For 13 crystals of space group P312, the lattice parameter a and elastic constant C44 were calculated with SevenNet-0, using SevenNet, and the results are collected in the following table.

| crystal | a (Å) | C44 (GPa) |
|---|---|---|
| BaTaSbO6 | 5.42 | 28.97 |
| Nb6CN2 | 5.39 | 73.43 |
| SrMnTeO6 | 5.16 | 33.39 |
| SrMoSnO6 | 5.40 | 26.90 |
| SrGeTeSe6 | 6.77 | 5.54 |
| CaMoSnO6 | 5.36 | 32.18 |
| MoSnPbO6 | 5.43 | 26.09 |
| ScAlCu2O4 | 5.32 | 26.57 |
| Ta6CN2 | 5.35 | 81.62 |
| V6CN2 | 4.95 | 89.34 |
| InAg5AsO6 | 5.67 | 17.68 |
| KAuSeO6 | 5.22 | 15.36 |
| ScInCu2O4 | 5.73 | 13.04 |

Of the crystals listed, V6CN2 has the highest elastic constant C44 (89.34 GPa), while SrGeTeSe6 has the lowest elastic constant C44 (5.54 GPa). Crystals with a larger lattice parameter a are generally found to have a lower elastic constant C44, although the trend is not followed in every case.

Exceptions do occur. For BaTaSbO6, a lattice parameter a of 5.42 Å is found together with an elastic constant C44 of 28.97 GPa, and for KAuSeO6, a lattice parameter a of 5.22 Å together with an elastic constant C44 of 15.36 GPa. Thus BaTaSbO6 has the larger lattice parameter a, but its elastic constant C44 is higher. With lattice parameter a values of 5.39 Å and 5.32 Å, Nb6CN2 and ScAlCu2O4 are nearly matched, but the elastic constant C44 of Nb6CN2 (73.43 GPa) differs clearly from that of ScAlCu2O4 (26.57 GPa). If one element is taken down its group as in V6CN2 89.34 GPa, Nb6CN2 73.43 GPa, Ta6CN2 81.62 GPa, the elastic constant C44 is found to go up and down rather than in a single direction. The 3 crystals that contain carbon have a mean elastic constant C44 of 81.46 GPa, whereas the mean for the others is 22.57 GPa.